## Distance to the site's neighbours and change in volume per atom of point defects in crystals that contain strontium

The table lists distance to the site's neighbours and change in volume per atom for 11 point defects in crystals that contain strontium. All values were calculated with HSE06 in the unnamed code.

```
crystal       crystal structure                      defect  mean distance to neighbours (Å)  change in volume (%)
SrCuO2                   P4/mmm                      25% Al                             1.83                  0.83
Sr2TiO4                  I4/mmm  Ta-doped, cell of 63 atoms                             1.97                  0.96
Sr2GeO4                    Ama2   Y-doped, cell of 28 atoms                             2.21                  1.34
SrBi2O6                   P-31m   S-doped, cell of 27 atoms                             2.50                  3.41
Sr2SnO4                    Cmce   P-doped, cell of 28 atoms                             2.51                  6.04
SrPdAs                 P6_3/mmc  Ag-doped, cell of 24 atoms                             2.55                  0.71
SrYCuSe3                   Cmcm                      25% Pd                             2.58                 −0.01
Sr2Hf3O8                   C2/m   P-doped, cell of 26 atoms                             2.60                  3.53
Sr3NbAl2O9                P-3m1                    11.1% La                             2.69                 −0.06
Sr2ZnCu2S2O2             I4/mmm                      10% Cl                             3.06                  3.68
Sr3SiO                     Imma  Ge-doped, cell of 40 atoms                             3.57                  0.11
```

No clear tendency links the change in volume per atom to the distance to the site's neighbours in these data.